Minimum direct gap, electron affinity and ionisation energy across single layers

Below are 9 single layers. For each one, the table shows the minimum direct gap, electron affinity and ionisation energy that come out of our PBEsol calculations in PySCF. We don't relax the structures in these runs. That step uses PBE, a different method, and happens first.

```
crystal	minimum direct gap (eV)	electron affinity (eV)	ionisation energy (eV)
ZnCdBr4	3.29	3.97	7.26
GeO2	3.15	5.54	8.50
GaN	2.46	3.29	5.40
CdHgBr4	2.27	4.88	7.15
GaTe	1.59	3.96	5.27
InSe	1.38	4.61	5.93
WTe2	1.03	2.94	3.98
ScBiTeSe2	0.94	5.37	6.14
BiAsTeSe2	0.79	5.29	5.80
```

GeO2 has the highest ionisation energy in the table, 8.50 eV, and WTe2 has the lowest, 3.98 eV. The table shows a clear tendency. Crystals whose ionisation energy is higher mostly have an electron affinity that is larger too. ZnCdBr4 breaks this: its ionisation energy is 7.26 eV against 5.80 eV for BiAsTeSe2, so it has the higher ionisation energy, yet its electron affinity of 3.97 eV is smaller than the 5.29 eV of BiAsTeSe2. Group the 4 crystals that contain tellurium together, and their mean ionisation energy comes to 5.30 eV. The rest come to 6.85 eV.